The maximum lasting d-shell moment and quasiparticle mass enhancement shown here for 11 crystals of three elements were obtained by calculation, with PBEsol+DMFT as the method and w2dynamics as the program. The crystal structures were relaxed beforehand with r2SCAN. DMFT describes the paramagnet at 600 K. The mean atomic mass is not a calculated result. It follows directly from the formula.

\begin{tabular}{lrrrr}
\hline
crystal & structure & max. lasting moment of a d shell (μB) & mean atomic mass (u) & mass enhancement \\
\hline
NiCuO2 & R-3m & 1.40 & 38.56 & 3.68 \\
Nb2AlC & R-3m & 0.10 & 56.20 & 1.08 \\
Al4FeOs & Pmc2\_1 & 0.48 & 59.00 & 1.45 \\
ScPdSi & P-62m & 0.02 & 59.82 & 1.01 \\
NiBiO3 & R3m & 0.58 & 63.13 & 2.72 \\
Co6NiPd & Pmm2 & 0.96 & 64.84 & 2.42 \\
ZrNiGe & P6\_3mc & 0.02 & 74.18 & 1.13 \\
HfTiO & P2/c & 0.06 & 80.79 & 1.14 \\
NiTeSe & P3m1 & 0.07 & 88.42 & 1.15 \\
HfMoSi & Ima2 & 0.12 & 100.84 & 1.09 \\
TiTa3Si2 & Fmm2 & 0.08 & 107.81 & 1.04 \\
\hline
\end{tabular}

No crystal in the table exceeds NiCuO2 in quasiparticle mass enhancement, which reaches 3.68 there, and none falls below ScPdSi, at 1.01. As a rule, though not a strict one, the crystals with a larger quasiparticle mass enhancement are also those with a larger maximum lasting d-shell moment. ZrNiGe does not fit this tendency: its quasiparticle mass enhancement is larger than that of TiTa3Si2 (1.13 against 1.04), yet its maximum lasting d-shell moment is smaller (0.02 μB against 0.08 μB). We see the same kind of departure with HfTiO and Nb2AlC. Here the quasiparticle mass enhancement is larger for HfTiO (1.14) than for Nb2AlC (1.08), and still the maximum lasting d-shell moment of HfTiO is smaller, at 0.06 μB as opposed to 0.10 μB for Nb2AlC. If we separate out the 3 crystals that contain oxygen, their mean quasiparticle mass enhancement is 2.51, against 1.30 for the rest.